Below are the density, degree of spin polarisation near the Fermi level and mean nearest-neighbour distance of 14 crystals of space group P6_3/mmc. They were calculated, not measured. The method was PBEsol, and the program was Quantum ESPRESSO 7.5.

| crystal | density (g/cm³) | degree of spin polarisation (%) | mean nearest-neighbour distance (Å) |
|---|---|---|---|
| Zr2CrN | 6.807 | 2.1 | 2.4032 |
| Ru2Si | 9.806 | 2.9 | 2.4692 |
| CoRu2 | 11.643 | 3.7 | 2.5322 |
| Fe3Sn | 8.982 | 5.1 | 2.5026 |
| MnCoGe | 8.787 | 10.7 | 2.3866 |
| CrMo2N | 8.807 | 14.6 | 2.2572 |
| Mn3Sn | 8.883 | 19.6 | 2.4969 |
| Co3Ru | 10.556 | 24.6 | 2.4643 |
| MnIr3 | 19.623 | 48.3 | 2.6245 |
| FeSi | 4.665 | 53.1 | 2.2430 |
| NiAuO2 | 10.707 | 53.4 | 1.9711 |
| CrGe | 5.699 | 58.6 | 2.3749 |
| NiPd3 | 11.426 | 67.7 | 2.6543 |
| CsCuCl3 | 4.000 | 88.1 | 2.6330 |

The highest degree of spin polarisation near the Fermi level in the table belongs to CsCuCl3, with 88.1 %. The lowest belongs to Zr2CrN, with 2.1 %. No clear tendency links the density to the degree of spin polarisation near the Fermi level here. A similar density does not imply a similar degree of spin polarisation near the Fermi level. CoRu2 has 11.643 g/cm³ and NiPd3 has 11.426 g/cm³. The degrees of spin polarisation near the Fermi level are 3.7 % and 67.7 %. The mean degree of spin polarisation near the Fermi level is 10.4 % for the 3 crystals that contain ruthenium. For the rest it is 38.3 %.